## Computed formation energy and volume per atom of selected crystals that contain titanium

The formation energy and volume per atom of 11 crystals that contain titanium were calculated with PBE, using SIESTA, and are collected in the table. The column for mean atomic mass is derived from the formula and does not depend on the calculations.

```
crystal     structure  formation energy (eV/atom)  volume per atom (Å³)  mean atomic mass (u)
ZrTi2B6          R-3m                      -1.051                   9.2                    28
Ti5NbN6         P-3m1                      -1.823                   9.9                    35
ZrTi3N4        I4/mmm                      -1.904                  10.4                    36
BaCaTiNbO6       Pmmm                      -3.072                  13.0                    41
TiWO4              Pc                      -2.387                  10.3                    49
TiTa2NbO8        Cmm2                      -2.752                  11.7                    53
TiZnTeC           R3m                       0.262                  20.1                    63
Ti3WSi2Ge2       Pmm2                      -0.327                  15.7                    66
Hf2TiCN2        P-3m1                      -1.625                  11.4                    74
TiNbSe4          Cmmm                      -0.863                  23.5                    76
ZrHf2TiSe8       C222                      -1.145                  26.0                    94
```

Crystals with a larger volume per atom tend to have a higher mean atomic mass. BaCaTiNbO6 and Hf2TiCN2 run counter to this trend. The volume per atom is 13.0 Å³ for BaCaTiNbO6 and 11.4 Å³ for Hf2TiCN2, whereas the mean atomic mass is 41 u and 74 u, so that the mean atomic mass of BaCaTiNbO6 is lower despite its larger volume per atom. Separating the 3 crystals that contain nitrogen from the others gives mean volume per atom values of 10.6 Å³ and 16.2 Å³, respectively.